# Calculated surface energy and band gap of films with (11-20) faces that contain oxygen

This section reports the surface energy and band gap of 8 films with (11-20) faces that contain oxygen. The values were computed at the LDA level using CP2K.

| crystal | crystal structure | film | surface energy (J/m²) | band gap (eV) |
|---|---|---|---|---|
| ScZnAlO4(11-20) | R3m | 6.5 Å | 0.6 | 2.66 |
| LaCuO2(11-20) | R-3m | 5.8 Å | 1.0 | 1.62 |
| CdGeO3(11-20) | R-3c | 7.9 Å | 1.1 | 1.07 |
| MgZn2CdO4(11-20) | P3m1 | 6.5 Å | 1.2 | 1.43 |
| KScO2(11-20) | R-3m | 6.4 Å | 1.2 | 2.91 |
| LaYO3(11-20) | P3m1 | 5.7 Å | 1.5 | 2.50 |
| Y2O3(11-20) | P-3m1 | 7.3 Å | 1.8 | 2.81 |
| Ti2CO(11-20) | R-3m | 4.5 Å | 3.3 | 0.00 |

Knowing the surface energy of a crystal in this table says little about its band gap. The band gap ranges from 0.00 eV for Ti2CO(11-20) to 2.91 eV for KScO2(11-20).